## Defect formation energy, outward shift of the neighbours and maximum shift of a host atom of point defects in crystals that contain bismuth

Listed here are 7 point defects in crystals that contain bismuth with their defect formation energy, outward shift of the neighbours and maximum shift of a host atom. The values come from calculations with PET-OMat-S, run in UPET 0.3.1.

```
crystal    crystal structure                                                               defect  defect formation energy (eV)  mean outward shift of neighbours (Å)  max. shift of a host atom (Å)
Na6TlBi                 R-3m          Na vacancy (next to 1 Bi, 10 Na and 3 Tl), cell of 31 atoms                          0.31                                  -0.2                            1.1
KBiF6                   Ia-3                                         Bi vacancy, cell of 31 atoms                         14.54                                  -0.4                            1.1
GaBBi2                  P3m1                                         Ga vacancy, cell of 35 atoms                         -0.28                                  -0.3                            0.4
HfPtBi                  I4mm                                  Pt-on-Bi antisite, cell of 27 atoms                         -0.93                                   0.0                            0.3
BiSbTe2Se                  –                   Te vacancy (next to 3 Sb), sheet, cell of 34 atoms                          1.49                                   0.1                            0.2
YNiBi           half-Heusler                                   Ni-on-Y antisite, cell of 24 atoms                          3.85                                  -0.1                            0.1
NaBiBr2F2               P4mm  Na vacancy, +2% biaxial strain in the (001) plane, cell of 23 atoms                          3.95                                   0.1                            0.1
```

In most cases, a crystal whose outward shift of the neighbours is larger has a smaller maximum shift of a host atom. Compared with the Ni-on-Y antisite in YNiBi, the Te vacancy in BiSbTe2Se has a larger outward shift of the neighbours, 0.1 Å against -0.1 Å. Even so, its maximum shift of a host atom of 0.2 Å is larger than that of the Ni-on-Y antisite in YNiBi, 0.1 Å. Each defect is neutral, and its energy assumes that atoms are exchanged with the pure elements.